For 14 crystals of space group P4/nmm we computed the Young's modulus, elastic constant C11 and transverse speed of sound with PBE in VASP, and the results are collected in the table.

| crystal | Young's modulus (GPa) | C11 (GPa) | transverse speed of sound (km/s) |
|---|---|---|---|
| ZrSiSe | 136.7 | 224 | 3.12 |
| TaRuN | 387.7 | 519 | 3.38 |
| BaZnPF | 76.1 | 106 | 2.44 |
| YScN2 | 310.2 | 346 | 5.06 |
| KMgSb | 35.7 | 53 | 2.14 |
| BaZnNF | 63.4 | 104 | 1.99 |
| ZrCoP2 | 215.8 | 276 | 3.72 |
| MgAgSb | 40.8 | 74 | 1.56 |
| BaZnSbF | 35.4 | 80 | 1.50 |
| HfTiN2 | 404.4 | 480 | 4.08 |
| ZrSnTe | 131.9 | 138 | 2.66 |
| MoSiAs | 215.6 | 239 | 3.46 |
| BaZnAsF | 61.2 | 100 | 2.05 |
| ZrSiS | 209.8 | 250 | 4.19 |

Most crystals with a higher Young's modulus also show a higher elastic constant C11, but this holds as a tendency rather than a rule. An example that breaks the trend is KMgSb, which has a higher Young's modulus than BaZnSbF (35.7 GPa and 35.4 GPa) but an elastic constant C11 that is lower (53 GPa and 80 GPa). The elastic constant C11 spans the range from 53 GPa for KMgSb to 519 GPa for TaRuN.